# A table of density and mean nearest-neighbour distance for crystals of three elements

We look at 8 crystals of three elements in this table. The columns hold the density and mean nearest-neighbour distance. Every value was calculated with GPAW 26.7.0 using PBEsol.

| crystal | density (g/cm³) | mean nearest-neighbour distance (Å) |
|---|---|---|
| CsReO4 (I4_1/amd) | 5.01 | 1.9520 |
| K2SnF6 (P-3) | 3.70 | 2.1511 |
| Ni2RuGe6 (P-3m1) | 7.70 | 2.4618 |
| ZnSiP2 (P4/mmm) | 4.44 | 2.6180 |
| Al6CuPt (P4/mmm) | 5.78 | 2.6753 |
| YTaGe2 (Pmc2_1) | 9.29 | 2.6761 |
| Mg2Tl3As3 (P4mm) | 8.04 | 2.8985 |
| Hg3PbTe4 (Pm-3m) | 9.57 | 3.0588 |

The mean nearest-neighbour distance and the density tend to rise together in this table. A crystal with a larger mean nearest-neighbour distance will most often have a higher density. A few may break the pattern. Not every pair follows the trend. For K2SnF6 the mean nearest-neighbour distance is 2.1511 Å and the density is 3.70 g/cm³. For CsReO4 they are 1.9520 Å and 5.01 g/cm³. So K2SnF6 has the larger mean nearest-neighbour distance, but its density is lower. Start with the extremes. Hg3PbTe4 has the largest mean nearest-neighbour distance in the table, at 3.0588 Å. CsReO4 has the smallest, at 1.9520 Å. Al6CuPt and YTaGe2 have nearly equal mean nearest-neighbour distance, 2.6753 Å and 2.6761 Å. Yet for Al6CuPt the density is 5.78 g/cm³, and for YTaGe2 it is 9.29 g/cm³.